This section reports calculated values of the Debye temperature, minimum optical phonon frequency, density and maximum zone-centre phonon frequency without LO shift for 15 crystals of space group Pm that contain nitrogen. All calculations were carried out in UPET at the PET-OMAD-S level.

```
crystal	elastic Debye temperature (K)	min. optical phonon at Γ (cm⁻¹)	density (g/cm³)	max. phonon at Γ, no LO shift (cm⁻¹)
Si3Ge2SnN8	590.0	98.2	4.57	950.3
ZnAl2SnN4	588.1	106.8	5.12	721.3
Si3GeSn2N8	536.5	82.9	4.76	984.6
YScIn2N4	528.2	86.1	6.89	607.8
ZnGa2SnN4	507.0	99.5	6.35	677.3
Ta2WCN2	503.3	142.6	14.47	755.7
YSc2AlN4	499.1	101.8	4.07	671.9
Sc4Ga3PN8	482.5	95.9	4.48	736.2
SiGeSnN4	469.5	76.3	5.02	958.3
Sc3Ga3In2N8	435.7	80.2	5.33	657.0
Hf6CN3	392.4	88.0	13.53	615.1
Zr3Si2GeN8	391.6	54.7	4.52	926.8
ZnIn2SnN4	391.2	78.4	6.71	605.8
NbZn2BiN4	373.2	72.0	7.76	864.6
GaIn3As3N	264.8	37.7	5.84	473.2
```

The data suggest that minimum optical phonon frequency and Debye temperature are linked, in the sense that a higher Debye temperature is mostly found together with a higher minimum optical phonon frequency. A counterexample is provided by Ta2WCN2 and Si3Ge2SnN8. The former has the higher minimum optical phonon frequency, 142.6 cm⁻¹ as opposed to 98.2 cm⁻¹, but the lower Debye temperature, 503.3 K as opposed to 590.0 K. The comparison between YSc2AlN4 and Si3GeSn2N8 yields an additional exception, since YSc2AlN4 combines the higher minimum optical phonon frequency (101.8 cm⁻¹ versus 82.9 cm⁻¹) with a Debye temperature that is lower than that of Si3GeSn2N8 (499.1 K versus 536.5 K). The sequence ZnAl2SnN4 106.8 cm⁻¹, ZnGa2SnN4 99.5 cm⁻¹, ZnIn2SnN4 78.4 cm⁻¹ follows one element down its group while the other elements stay the same. Over this sequence the minimum optical phonon frequency goes down at each step. Taken as a group, the 4 crystals that contain indium have a mean minimum optical phonon frequency of 70.6 cm⁻¹, against 92.6 cm⁻¹ for the rest of the table. Calculations of this kind do not show whether all of these crystals can be made. Some of them exist only on paper.